### Computed maximum atomic spin moment and band gap of crystals of space group P-3m1

We calculated maximum atomic spin moment and band gap for 11 crystals of space group P-3m1. The method was HSE06. The program was VASP. The results are listed below. Before these calculations, all structures had been relaxed with PBE. The mean atomic mass is derived from the formula, not from the calculations.

```
crystal      max. spin moment of an atom (μB)  band gap (eV)  mean atomic mass (u)
Gd2O3                                   6.847          5.471                  72.5
Gd2SeO2                                 6.852          3.149                  85.1
Cs2CrAgCl6                              3.013          3.095                  63.8
Ba3SrMn4O12                             3.021          2.186                  45.6
Ba3CaMn4O12                             3.018          2.175                  43.2
Ba3Mn4PbO12                             3.033          1.949                  51.5
CaMn2Sb2                                4.353          0.863                  78.7
MnCdTe2                                 4.492          0.000                 105.6
Cr5Te8                                  3.555          0.000                  98.5
Cr2TeSe                                 3.999          0.000                  77.6
Nb2CrWN4                                1.198          0.000                  59.7
```

A larger maximum atomic spin moment tends to go with a higher mean atomic mass. Compare Gd2O3 with Cr5Te8. The maximum atomic spin moment of Gd2O3, 6.847 μB, is larger than the 3.555 μB of Cr5Te8. The mean atomic mass of Gd2O3, 72.5 u, is lower than the 98.5 u of Cr5Te8. This goes against the tendency.

The mean maximum atomic spin moment is 2.941 μB for the 4 crystals that contain chromium. For the remaining crystals it is 4.517 μB. The maximum atomic spin moment ranges from 1.198 μB for Nb2CrWN4 to 6.852 μB for Gd2SeO2.